Calculated maximum gap near the Fermi level, change in volume per atom and substitution energy of point defects in crystals that contain magnesium

Below are calculated values of the maximum gap near the Fermi level, change in volume per atom and substitution energy for 14 point defects in crystals that contain magnesium. The method is LDA, and the program is VASP.

| crystal | crystal structure | defect | max. gap near the Fermi level (eV) | change in volume (%) | substitution energy (eV) |
|---|---|---|---|---|---|
| MgSiN2 | Pna2_1 | O-doped, cell of 32 atoms | 3.79 | 1.27 | 0.374 |
| CaMg3O8 | R-3 | Na-doped, cell of 48 atoms | 3.34 | 0.78 | 3.771 |
| MgO | P4_2/mnm | Ga-doped, cell of 32 atoms | 3.17 | 0.96 | 3.034 |
| Mg2AlGa3O8 | Imm2 | Si-doped, cell of 28 atoms | 3.10 | 0.08 | 0.040 |
| Mg2SiGeN4 | Pc | S-doped, cell of 32 atoms | 2.63 | 4.46 | 3.388 |
| Mg4Se3S | R3m | Cl-doped, cell of 32 atoms | 2.31 | 0.18 | 0.846 |
| Mg2SiSnN4 | I-4 | Ge-doped, cell of 32 atoms | 2.19 | 1.25 | 2.415 |
| MgGa2O4 | spinel | Bi-doped, cell of 28 atoms | 2.09 | 6.55 | 7.046 |
| Mg3SeS2 | C2/m | Br-doped, +2% biaxial strain in the (11-20) plane, cell of 24 atoms | 1.72 | 1.46 | 1.499 |
| Mg2ZnO3 | P-3m1 | Sb-doped, +1.2% biaxial strain in the (0001) plane, cell of 24 atoms | 1.43 | 4.32 | 8.018 |
| MgZn3O4 | P3m1 | Bi-doped, cell of 32 atoms | 1.36 | 4.53 | 5.809 |
| MgZn2S3 | P3m1 | Sn-doped, +1% biaxial strain in the (0001) plane, cell of 24 atoms | 1.03 | 3.20 | 2.025 |
| MgHgS2 | R3m | Li-doped, cell of 28 atoms | 0.84 | -1.31 | 1.565 |
| MgZn2CdO4 | Pm | In-doped, cell of 32 atoms | 0.68 | 0.34 | -0.662 |

The substitution energy of Sb-doped Mg2ZnO3 is 8.018 eV, the highest in the table. The substitution energy of In-doped MgZn2CdO4 is -0.662 eV, the lowest. Crystals with a higher substitution energy mostly have a larger change in volume per atom as well. There are exceptions.

Na-doped CaMg3O8 and Br-doped Mg3SeS2 go against this tendency. The substitution energy of Na-doped CaMg3O8 is higher, 3.771 eV against 1.499 eV. Yet its change in volume per atom is smaller, 0.78 % against 1.46 %. Li-doped MgHgS2 and O-doped MgSiN2 also depart from the trend. With 1.565 eV, Li-doped MgHgS2 has a higher substitution energy than O-doped MgSiN2, which has 0.374 eV. The change in volume per atom of Li-doped MgHgS2 (-1.31 %) is still smaller than the change in volume per atom of O-doped MgSiN2 (1.27 %).